Calculated Young's modulus and volume per atom across crystals that contain aluminium

Below are calculated Young's modulus and volume per atom for 14 crystals that contain aluminium. The calculations used PET-OMAD-S and ran in UPET.

| crystal | Young's modulus (GPa) | volume per atom (Å³) |
|---|---|---|
| AlGa3PN3 (P3m1) | 179 | 13.17 |
| Al6Cu2Ag (P2/m) | 96 | 16.92 |
| AlGa2InSb4 (P-42m) | 66 | 30.12 |
| AlGaCu10Hg4 (Cmmm) | 78 | 13.86 |
| TiTaAl6 (Cmmm) | 209 | 15.58 |
| Al3Ir (Pmm2) | 155 | 14.33 |
| ScAl2Ga3N6 (Cm) | 217 | 11.51 |
| Mg2AlGaAu4 (P-6m2) | 105 | 17.70 |
| Al2Ga2In4Sb3As5 (Cm) | 67 | 27.66 |
| Al4InSb5 (R3m) | 69 | 30.15 |
| Al3InAs4 (P-43m) | 82 | 24.11 |
| AlIn3SbN3 (Pmm2) | 100 | 17.81 |
| Al2Ga2InP5 (Imm2) | 101 | 21.24 |
| Nb3Al5 (Pmmm) | 199 | 16.06 |

As a rule, the volume per atom goes down as the Young's modulus goes up. It is a tendency, not a law. Mg2AlGaAu4 and AlGaCu10Hg4 go against the trend. The Young's modulus is 105 GPa for Mg2AlGaAu4 and 78 GPa for AlGaCu10Hg4. But the volume per atom is 17.70 Å³ for Mg2AlGaAu4 and 13.86 Å³ for AlGaCu10Hg4, so it is larger for Mg2AlGaAu4. At the top for volume per atom stands Al4InSb5, with 30.15 Å³. At the bottom stands ScAl2Ga3N6, with 11.51 Å³. 6 crystals in the table contain indium. Their mean volume per atom is 25.18 Å³. For the rest, it is 14.89 Å³.